For 6 point defects in crystals that contain sulfur, the outward shift of the neighbours, defect formation energy and maximum shift of a host atom were obtained from PBE+D3(BJ) calculations carried out in Quantum ESPRESSO, and the results are compiled below.

| crystal | crystal structure | defect | mean outward shift of neighbours (Å) | defect formation energy (eV) | max. shift of a host atom (Å) |
|---|---|---|---|---|---|
| Ga4Se3S | P3m1 | Ga-on-Se antisite (site 1 of 3), cell of 32 atoms | 0.0 | 2.9 | 0.11 |
| AlPS4 | P222 | P vacancy (site 2 of 2), cell of 23 atoms | -0.3 | 4.2 | 0.77 |
| Al4TeSe2S | P3m1 | Se vacancy (site 1 of 2), cell of 31 atoms | -0.2 | 3.5 | 0.23 |
| BiSCl | Pnma | S-on-Cl antisite, cell of 24 atoms | 0.0 | 2.3 | 0.07 |
| GaIn3Se3S | P3m1 | Ga-on-Se antisite (site 1 of 3), cell of 32 atoms | -0.2 | 2.7 | 0.15 |
| GeSnS4 | P3m1 | Sn vacancy, cell of 23 atoms | -0.3 | 3.4 | 1.24 |

Crystals with a larger outward shift of the neighbours tend to show a smaller maximum shift of a host atom. For the 3 crystals that contain selenium, the maximum shift of a host atom averages 0.16 Å, against 0.69 Å for all other entries. The defects are treated as neutral, and their energies refer to atoms exchanged with the pure elements.